Listed below are 8 films with (11-20) faces with their density of states near the Fermi level and work function, all calculated with PBEsol in SIESTA 5.4.2. Before the calculations, each structure was relaxed with PBE.

| crystal | crystal structure | film | DOS within 0.2 eV of the Fermi level (states/eV per atom) | work function (eV) |
|---|---|---|---|---|
| Ni3N(11-20) | P6_322 | 11.5 Å | 0.767 | 4.309 |
| InCuAuSb(11-20) | P3m1 | 8.6 Å | 0.541 | 4.410 |
| MoP(11-20) | WC type | 11.3 Å | 0.747 | 4.575 |
| Zn2Cu5(11-20) | R-3m | 3.9 Å | 0.328 | 3.791 |
| Al3NiPt(11-20) | P3m1 | 6.2 Å | 0.388 | 4.496 |
| ZrHfCN(11-20) | R3m | 9.8 Å | 0.381 | 2.885 |
| MoB2(11-20) | R-3m | 4.5 Å | 0.348 | 4.869 |
| TiNb2MoN4(11-20) | P-6m2 | 7.3 Å | 0.675 | 3.452 |

In this set, knowing the density of states near the Fermi level of a crystal says little about its work function. Among all entries, Ni3N(11-20) shows the highest density of states near the Fermi level (0.767 states/eV per atom) and Zn2Cu5(11-20) the lowest (0.328 states/eV per atom).